Consider 15 films with (11-20) faces. For each of them, band gap and electron affinity were calculated with PW91, using SIESTA, and the results are collected in the table. All geometries come from an earlier relaxation with PBEsol.

```
crystal            crystal structure             film  band gap (eV)  electron affinity (eV)
Sc2O3(11-20)                     R3m            8.5 Å          4.036                     1.1
KNaI2(11-20)                    R-3m            7.1 Å          3.403                     1.5
MgSe(11-20)                 wurtzite            4.2 Å          3.349                     3.0
LaYO3(11-20)                    P3m1            7.6 Å          3.342                     0.7
MgZnCd2S4(11-20)                P3m1           10.0 Å          2.337                     3.7
ScZnInO4(11-20)                  R3m            6.8 Å          1.960                     3.4
Si(11-20)                   P6_3/mmc  7.7 Å, H-capped          1.739                     3.3
Pb5Te2Se2S(11-20)                R3m            4.4 Å          1.478                     3.2
GaIn2SbAs2(11-20)               P3m1            4.3 Å          1.477                     3.5
AlInP2(11-20)                    R3m            8.0 Å          1.456                     4.0
In2SbP(11-20)                   P3m1            6.6 Å          0.688                     4.2
VGaC2(11-20)                  P6_3mc            8.3 Å          0.388                     3.9
AlGa2AsP2(11-20)                P3m1            5.9 Å          0.361                     4.9
ZnSnSbAs(11-20)                  R3m            8.5 Å          0.295                     4.3
PtTeSe(11-20)                   P3m1            3.9 Å          0.179                     4.1
```

Of all entries, Sc2O3(11-20) shows the largest band gap (4.036 eV), while PtTeSe(11-20) shows the smallest (0.179 eV). Next, set electron affinity against band gap. On the whole, the crystals with a larger electron affinity are those with a smaller band gap. Compare MgZnCd2S4(11-20) with Pb5Te2Se2S(11-20). With 3.7 eV against 3.2 eV, MgZnCd2S4(11-20) has the larger electron affinity, and still its band gap is larger: 2.337 eV against 1.478 eV. If only the 3 crystals that contain oxygen are taken, the mean band gap is 3.113 eV. Without them it is 1.429 eV.